Calculations with HSEsol in VASP gave the ionisation energy, minimum direct gap and electron affinity of 6 films that contain iodine. These values are collected in the table. Before these calculations, the structures had been relaxed with PBE.

```
crystal,crystal structure,film,ionisation energy (eV),minimum direct gap (eV),electron affinity (eV)
Y3C2I(11-20),P-3m1,5.6 Å,3.221,0.4,2.9
CsTlI2(110),–,"11 Å, Tl at the surface",6.444,3.6,2.9
KI(110),CsCl type,6.1 Å,5.834,4.1,1.8
CsKI2(110),–,"11 Å, K at the surface",6.173,4.2,1.9
CsRbI2(110),–,"11 Å, Rb at the surface",6.057,4.3,1.8
CsI(110),–,"11 Å, Cs at the surface",5.920,4.4,1.5
```

In minimum direct gap, CsI(110) leads the table with 4.4 eV. Y3C2I(11-20) comes last with 0.4 eV. Crystals with a larger electron affinity mostly have a smaller minimum direct gap. CsKI2(110) and KI(110) break the tendency. With 1.9 eV, the electron affinity of CsKI2(110) is larger than the 1.8 eV of KI(110). Its minimum direct gap, 4.2 eV, is larger than the 4.1 eV of KI(110).